### Crystals of space group Fm-3m compared by band gap and effective electron mass

For 7 crystals of space group Fm-3m, the table gives band gap and effective electron mass. Everything in it was computed with SCAN in VASP. Structural relaxation was done separately, with r2SCAN, before any of these values were calculated. Mean atomic mass is just worked out from the formula, so it isn't a computed result like the other columns.

| crystal | mean atomic mass (u) | band gap (eV) | electron mass (mₑ) |
|---|---|---|---|
| K2SnF6 | 34.5 | 6.358 | 0.700 |
| Mg2ZrHfO6 | 41.4 | 1.371 | 0.291 |
| K2SnCl6 | 45.5 | 2.901 | 0.482 |
| Li2PtCl6 | 46.9 | 1.954 | 0.561 |
| Cs2PdF6 | 54.0 | 2.913 | 3.194 |
| K2SeBr6 | 70.7 | 1.873 | 0.363 |
| K2SnBr6 | 75.1 | 1.535 | 0.339 |

There is a general tendency for the effective electron mass to be larger where the band gap is larger, with some exceptions. K2SnF6 and Cs2PdF6 go against it. The band gap of K2SnF6 is larger than that of Cs2PdF6 (6.358 eV and 2.913 eV), but the effective electron mass of K2SnF6 is smaller: 0.700 mₑ compared with 3.194 mₑ. The effective electron mass ranges from 0.291 mₑ for Mg2ZrHfO6 up to 3.194 mₑ for Cs2PdF6. With 2.901 eV and 2.913 eV, K2SnCl6 and Cs2PdF6 are almost level in band gap. Their effective electron mass is another matter: 0.482 mₑ against 3.194 mₑ. For the 4 crystals that contain potassium, the mean effective electron mass is 0.471 mₑ. For all the others it is 1.349 mₑ.